The table below lists the minimum optical phonon frequency, density of states near the Fermi level, Fermi velocity and mean nearest-neighbour distance of 11 crystals of the Cu3Au type, calculated at the PBE level with the unnamed code.

| crystal | min. optical phonon at Γ (cm⁻¹) | DOS within 0.2 eV of the Fermi level (states/eV per atom) | mean Fermi velocity (×10⁵ m/s) | mean nearest-neighbour distance (Å) |
|---|---|---|---|---|
| Zn3Mo | 159 | 0.259 | 4.7 | 2.731 |
| LiAl3 | 208 | 0.317 | 12.0 | 2.846 |
| TaIr3 | 121 | 0.364 | 6.0 | 2.774 |
| NbIr3 | 131 | 0.401 | 6.0 | 2.773 |
| GaFe3 | 185 | 0.463 | 2.8 | 2.585 |
| VZn3 | 149 | 0.504 | 3.6 | 2.704 |
| TaRh3 | 121 | 0.558 | 5.1 | 2.752 |
| TaRu3 | 116 | 1.148 | 4.7 | 2.756 |
| La3Ga | 19 | 1.355 | 3.1 | 3.497 |
| La3Al | 39 | 1.367 | 3.1 | 3.524 |
| La3Tl | 34 | 1.498 | 2.8 | 3.595 |

Broadly, mean nearest-neighbour distance and minimum optical phonon frequency move in opposite directions: where the mean nearest-neighbour distance is larger, the minimum optical phonon frequency is usually lower. Compare LiAl3 with TaRh3: mean nearest-neighbour distance 2.846 Å against 2.752 Å, minimum optical phonon frequency 208 cm⁻¹ against 121 cm⁻¹. Here the larger mean nearest-neighbour distance comes with a higher minimum optical phonon frequency, contrary to the tendency.